Density, maximum zone-centre phonon frequency without LO shift and minimum optical phonon frequency in crystals of two elements

This table holds density, maximum zone-centre phonon frequency without LO shift and minimum optical phonon frequency of 15 crystals of two elements. Each value is a vdW-DF3-opt2 result from Quantum ESPRESSO.

```
crystal,structure,density (g/cm³),"max. phonon at Γ, no LO shift (cm⁻¹)",min. optical phonon at Γ (cm⁻¹)
VGa,Cmcm,7.21,312,14.2
CO,P2_13,1.15,2116,35.5
TiS2,rutile,3.21,399,41.7
ZnS,wurtzite,4.13,333,67.5
La4O,Pm-3m,6.89,270,78.8
Si5Sn,I-4m2,3.19,471,81.8
Ag3Hg,Cu3Au type,11.95,147,82.2
InAg3,Cu3Au type,9.93,151,90.8
Zr3C2,P-3m1,6.40,566,122.7
Y4O,Pm-3m,5.24,273,142.2
TaAl3,I4/mmm,6.84,353,158.8
AlB2,P6/mmm,3.15,970,281.7
MgB2,P6/mmm,2.67,684,334.9
NbN,WC type,8.21,540,517.9
BN,Fmm2,2.31,1351,740.4
```

Of all entries, Ag3Hg shows the highest density (11.95 g/cm³) and CO the lowest (1.15 g/cm³). As a rule, where the density is higher, the maximum zone-centre phonon frequency without LO shift is lower. The tendency does not always hold. For NbN, the density is higher than for Y4O (8.21 g/cm³ against 5.24 g/cm³), and still its maximum zone-centre phonon frequency without LO shift is higher (540 cm⁻¹ against 273 cm⁻¹). Mean density: 2.71 g/cm³ for the 3 crystals that contain boron, 6.20 g/cm³ for the others.